Results for crystals of space group R-3m: static permittivity, bulk modulus and longitudinal speed of sound

This memo covers 6 crystals of space group R-3m. For each one the table gives static permittivity, bulk modulus and longitudinal speed of sound, as calculated with PBEsol in Quantum ESPRESSO 7.5.

```
crystal,static relative permittivity,bulk modulus (GPa),longitudinal speed of sound (km/s)
SrCdF4,8.67,88.5,4.9
CuScO2,13.65,149.3,6.8
NaInS2,14.68,51.3,4.8
NaBiS2,35.97,43.8,3.9
YInN2,36.88,172.3,6.5
ZnSiN2,42.30,252.7,8.4
```

ZnSiN2 comes out on top for bulk modulus with 252.7 GPa, while NaBiS2 sits at the bottom with 43.8 GPa. Sorting by bulk modulus mostly sorts by longitudinal speed of sound as well: crystals with a higher bulk modulus generally show a higher longitudinal speed of sound. Compare YInN2 with CuScO2: YInN2 has the higher bulk modulus, 172.3 GPa against 149.3 GPa, and still its longitudinal speed of sound is lower, 6.5 km/s against 6.8 km/s.